For this table we calculated the minimum direct gaps of 10 crystals that contain sulfur, using WC as implemented in FLEUR MaX-R8.1. Before these calculations, the crystal structures had been relaxed with PBEsol. No calculation was needed for the mean atomic mass, because it is set by the formula of each crystal.

| crystal | structure | mean atomic mass (u) | minimum direct gap (eV) |
|---|---|---|---|
| AlCdSbS4 | I-4 | 55.63 | 1.464 |
| ZnS | P6_3mc | 48.72 | 2.093 |
| Sr2SO | P4/mmm | 55.82 | 2.110 |
| ZnPbSeS | P3m1 | 95.90 | 1.175 |
| Zn3CdS4 | Pm | 54.60 | 1.651 |
| SnS2 | Fd-3m | 60.94 | 1.156 |
| Al2CdS4 | I-4 | 42.09 | 2.848 |
| AlCuS2 | Pmn2_1 | 38.66 | 0.443 |
| ZrS2 | Fd-3m | 51.78 | 0.288 |
| MgCd2SeS2 | P3m1 | 65.37 | 0.990 |

We see no clear connection between minimum direct gap and mean atomic mass across these crystals. For ZnPbSeS and SnS2 the minimum direct gap is almost the same (1.175 eV versus 1.156 eV), yet the mean atomic mass of ZnPbSeS is 95.90 u and that of SnS2 is 60.94 u. The minimum direct gap spans from 0.288 eV for ZrS2 up to 2.848 eV for Al2CdS4.